# Films with (101) faces: density of states near the Fermi level, work function and surface energy

The table below lists the density of states near the Fermi level, work function and surface energy of 12 films with (101) faces, calculated with PBEsol in VASP.

```
crystal        crystal structure    film  DOS within 0.2 eV of the Fermi level (states/eV per atom)  work function (eV)  surface energy (J/m²)
Y2BiO2(101)               I4/mmm   3.7 Å                                                      0.344               3.475                  0.910
Tl2Au(101)                I4/mcm  11.1 Å                                                      0.369               3.811                  0.435
Zr2Fe(101)                I4/mcm   4.2 Å                                                      1.246               3.672                  1.870
AuPt(101)                 P4/mmm   9.1 Å                                                      0.961               5.311                  1.581
TiH2(101)                 I4/mmm  10.1 Å                                                      0.526               4.241                  1.533
AgAu(101)                 P4/mmm  11.7 Å                                                      0.285               4.893                  1.028
MnAl(101)                 P4/mmm  10.7 Å                                                      0.688               4.666                  2.001
In(101)                   I4/mmm  12.9 Å                                                      0.494               3.797                  0.448
SrNi2As2(101)             I4/mmm   7.6 Å                                                      0.594               4.436                  0.891
Zr2Au(101)                I4/mmm   9.4 Å                                                      0.855               3.309                  1.969
Ta2Be(101)                I4/mcm   5.6 Å                                                      1.145               4.214                  3.116
ZnIn2(101)                I4/mcm   8.4 Å                                                      0.422               4.054                  0.581
```

In most cases, a higher surface energy is accompanied by a higher density of states near the Fermi level. Compared with In(101), AgAu(101) has the higher surface energy (1.028 J/m² against 0.448 J/m²) and nevertheless the lower density of states near the Fermi level (0.285 states/eV per atom against 0.494 states/eV per atom), contrary to the tendency. A further exception is found for Y2BiO2(101) and ZnIn2(101). Although Y2BiO2(101) has the higher surface energy (0.910 J/m² against 0.581 J/m²), its density of states near the Fermi level of 0.344 states/eV per atom is lower than that of ZnIn2(101), which is 0.422 states/eV per atom. The highest density of states near the Fermi level in the table belongs to Zr2Fe(101), at 1.246 states/eV per atom, while the lowest is that of AgAu(101), at 0.285 states/eV per atom.